Crystals that contain tantalum: formation energy and volume per atom

We ran r2SCAN+SOC calculations in the unnamed plane-wave code for 12 crystals that contain tantalum. The table shows the resulting formation energy and volume per atom.

```
crystal      structure  formation energy (eV/atom)  volume per atom (Å³)
TaMoCN             R3m                      -0.543                  10.8
TaZn2      cubic Laves                      -0.151                  14.5
TaMoN           P4/nmm                      -0.881                  12.3
Ta6CN2           P-31m                      -0.922                  13.4
TaNbVN3            P-6                      -1.242                  10.6
TaNb3            Fm-3m                       0.001                  18.0
ZrTaC2           P-3m1                      -0.904                  12.0
Ta3AgPtW3         Pmmm                       0.073                  16.6
Ta3Mo2            R-3m                      -0.180                  16.9
TiTa3Si2          Fmm2                      -0.660                  15.8
TaPt4             I4/m                      -0.578                  15.5
TaAg2Pt2            Cm                      -0.244                  16.2
```

As a rule, a higher formation energy comes with a larger volume per atom. There may be exceptions. Not all crystals follow it. TaMoCN has a higher formation energy than Ta6CN2, -0.543 eV/atom versus -0.922 eV/atom. Its volume per atom, however, is smaller: 10.8 Å³ versus 13.4 Å³.

4 crystals in the table contain nitrogen. Their mean formation energy is -0.897 eV/atom. For the others, the mean is -0.330 eV/atom. TaNbVN3 has the lowest formation energy of all entries. Ta3AgPtW3 has the highest formation energy.